A table of net spin moments per atom for crystals that contain tantalum

Using PBEsol in VASP 6.6.1, we calculated the net spin moments per atom of 15 crystals that contain tantalum, and the results are listed below. The geometries come from an earlier relaxation with PBE. For mean atomic mass, the formula is all that is needed, so this column is not a calculated property.

| crystal | structure | net moment per atom (μB) | mean atomic mass (u) |
|---|---|---|---|
| HfTa3Mn2Sb2 | Pm | 0.35 | 134 |
| Ta3Mn3Sb2 | Pmm2 | 0.69 | 119 |
| TaCo2 | cubic Laves | 0.23 | 100 |
| TaVTeSe7 | P1 | 0.04 | 91 |
| TaCo8NiW2 | Pmm2 | 0.00 | 90 |
| TaCo2Ni | Pmm2 | 0.55 | 89 |
| TaVSe8 | P422 | 0.04 | 86 |
| TiTaNi4 | F-43m | 0.00 | 77 |
| TaCo8NiMo2 | Pmm2 | 0.00 | 75 |
| ScTaFe4 | P6_3mc | 0.97 | 75 |
| TaNb2Co8Ni | Pmm2 | 0.29 | 75 |
| ScTi4Ta | F-43m | 1.05 | 70 |
| Ta3VS10 | P4mm | 0.06 | 65 |
| TiTaO4 | P2_1/c | 0.15 | 49 |
| TaV2MoO6 | R3 | 0.31 | 47 |

The mean atomic mass of TaCo8NiW2 is 90 u, almost the same as the 89 u of TaCo2Ni. Their net spin moment per atom values are clearly apart, though, at 0.00 μB and 0.55 μB. No clear pattern connects mean atomic mass with net spin moment per atom across the table.